The table below lists electron affinity and ionisation energy for 10 films that contain potassium, calculated with LDA in CP2K 2026.2. All structures had first been relaxed using PBE.

| crystal | crystal structure | film | electron affinity (eV) | ionisation energy (eV) |
|---|---|---|---|---|
| KLaTi2O6(100) | I-42m | 11.1 Å | 4.0 | 6.276 |
| KNaGe7(11-20) | P3m1 | 9.4 Å | 3.1 | 3.089 |
| K2Pb2SbP(11-20) | P3m1 | 8.9 Å | 3.4 | 3.827 |
| Rb2KBi(0001) | – | 12 Å, K at the surface | 2.5 | 2.603 |
| Cs2KScCl6(110) | Fm-3m | 7.8 Å | 2.7 | 6.589 |
| K2MgMnF6(110) | C2/m | 6.2 Å | 2.1 | 4.225 |
| K2NaCl3(110) | I4/mmm | 9.3 Å | 1.9 | 6.452 |
| KSbSe2(001) | P2/c | 12.5 Å | 4.1 | 5.102 |
| K4ZnP2(11-20) | R-3m | 8.5 Å | 2.8 | 2.988 |
| K2CdSiSe4(100) | I-4 | 11.3 Å | 3.8 | 5.338 |

The highest ionisation energy in the table belongs to Cs2KScCl6(110) (6.589 eV), the lowest to Rb2KBi(0001) (2.603 eV). There is no clear link between electron affinity and ionisation energy in this set.